**Minimum direct gaps of crystals of space group Cmc2_1**

Below are minimum direct gaps of 10 crystals of space group Cmc2_1. None of the values is measured. They were computed in GPAW with HSE06@PBE. Structure relaxation used a different method: rev-vdW-DF2. The formula determines the mean atomic mass. No calculation was involved.

```
crystal     minimum direct gap (eV)  mean atomic mass (u)
Sn2SbS2I3                       1.3                   100
Sn2SbS2Br3                      1.6                    83
Sn2SbS2Cl3                      1.6                    66
HI                              4.8                    64
AsN                             2.6                    44
HBr                             5.9                    40
BrF3                            3.9                    34
ClF3                            4.8                    23
HCl                             7.2                    18
HF                             10.3                    10
```

At the top of the minimum direct gap range is HF, with 10.3 eV. At the bottom is Sn2SbS2I3, with 1.3 eV. The mean atomic mass and the minimum direct gap tend to move in opposite directions. Crystals with a higher mean atomic mass mostly have a smaller minimum direct gap. Compare HI with BrF3. The mean atomic mass of HI is higher, at 64 u against 34 u. The minimum direct gap of HI is larger, at 4.8 eV against 3.9 eV. This breaks the trend. The series HF 10.3 eV, HCl 7.2 eV, HBr 5.9 eV, HI 4.8 eV changes one element, moving down its group. The minimum direct gap decreases every time. Split the table by whether the crystals contain hydrogen. The 4 that do average 7.1 eV in minimum direct gap. The rest average 2.6 eV.